## Formation energy and transverse speed of sound across crystals that contain cobalt

The table below lists formation energy and transverse speed of sound for 8 crystals that contain cobalt. These are calculated values, obtained with MACE-MPA-0 using MACE.

| crystal | structure | formation energy (eV/atom) | transverse speed of sound (km/s) |
|---|---|---|---|
| Ti3Al3Co2IrRu3 | Imm2 | −0.78 | 3.66 |
| HfCo3P2 | P6/mmm | −0.74 | 3.26 |
| Co2W2BP | Pmn2_1 | −0.45 | 3.25 |
| Fe3Co2Ni | Cmmm | −0.01 | 3.13 |
| ErCoCuB2 | I-4m2 | −0.35 | 3.10 |
| CoNiSiGe | P2_1 | −0.36 | 3.06 |
| Co3Pd3PtW | P-4m2 | 0.01 | 2.51 |
| CoCuTe4 | P2_1/c | −0.13 | 2.24 |

Of all the entries, Ti3Al3Co2IrRu3 comes out with the highest transverse speed of sound (3.66 km/s) and CoCuTe4 with the lowest (2.24 km/s). If you compare formation energies and transverse speeds of sound, the crystals with the higher formation energies mostly have the lower transverse speeds of sound. An example that does not fit is Fe3Co2Ni against CoNiSiGe: −0.01 eV/atom against −0.36 eV/atom in formation energy, but 3.13 km/s against 3.06 km/s in transverse speed of sound, so the transverse speed of sound of Fe3Co2Ni is higher.